Table of elastic constant C11, minimum direct gap, formation energy and Debye temperature for crystals of space group F-43m

Each of the 6 crystals of space group F-43m below is given with its elastic constant C11, minimum direct gap, formation energy and Debye temperature. These were calculated with PBE in VASP 6.6.1.

```
crystal    C11 (GPa)  minimum direct gap (eV)  formation energy (eV/atom)  elastic Debye temperature (K)
GaCo4AuS8     164.48                    0.577                     -0.4283                          394.3
TaMnAlCo      374.54                    0.153                     -0.4034                          487.4
Mg4SiSnO8     227.52                    3.035                     -2.4858                          654.5
Hf5SiN8       362.33                    1.178                     -1.4510                          473.2
CsRbSnI6       10.55                    0.206                     -1.0226                           83.0
KAgGeF6        58.94                    2.223                     -2.2658                          213.8
```

The Debye temperature and the elastic constant C11 tend to go together. A higher Debye temperature usually comes with a higher elastic constant C11. An exception is Mg4SiSnO8. It has a higher Debye temperature than TaMnAlCo (654.5 K and 487.4 K), yet a lower elastic constant C11 (227.52 GPa and 374.54 GPa). The elastic constant C11 ranges from 10.55 GPa for CsRbSnI6 to 374.54 GPa for TaMnAlCo.